**Results for crystals that contain scandium: entropy at 298 K, shear modulus and Grüneisen parameter**

The table lists entropy at 298 K, shear modulus and Grüneisen parameter for 11 crystals that contain scandium, calculated with PBEsol in VASP.

| crystal | entropy at 298 K (J/(K·mol of atoms)) | shear modulus (GPa) | Grüneisen parameter at 300 K |
|---|---|---|---|
| Sc7Ti (P-6m2) | 33.6 | 36.0 | 0.9 |
| Sc3Ag2Ir (P-3m1) | 39.4 | 38.3 | 1.9 |
| ScAgSn (half-Heusler) | 36.1 | 39.6 | 1.7 |
| ScAuO2 (P6_3/mmc) | 25.1 | 43.5 | 0.8 |
| Sc2SbP (P4/mmm) | 30.6 | 47.5 | 1.8 |
| Sc2NiPdSb2 (P-4m2) | 31.9 | 59.9 | 1.7 |
| Sc3PbB (Pm-3m) | 29.2 | 70.4 | 1.3 |
| ScHfNi4Si4 (Cmmm) | 25.2 | 75.0 | 1.7 |
| ScAl3N4 (Cm) | 12.3 | 81.0 | 0.7 |
| ScZr3N4 (Pm-3m) | 17.3 | 166.5 | 1.7 |
| YScB4 (Pmmm) | 13.3 | 173.9 | 1.2 |

- Among these crystals, YScB4 has the highest shear modulus, 173.9 GPa, and Sc7Ti has the lowest, 36.0 GPa.
- In most pairs of crystals, the one with the higher shear modulus has the lower entropy at 298 K.
- A departure from this pattern is seen for Sc2NiPdSb2 and ScAuO2. Their shear moduli are 59.9 GPa and 43.5 GPa, so Sc2NiPdSb2 has the higher shear modulus, but the entropies at 298 K are 31.9 J/(K·mol of atoms) and 25.1 J/(K·mol of atoms), so the entropy at 298 K of Sc2NiPdSb2 is higher.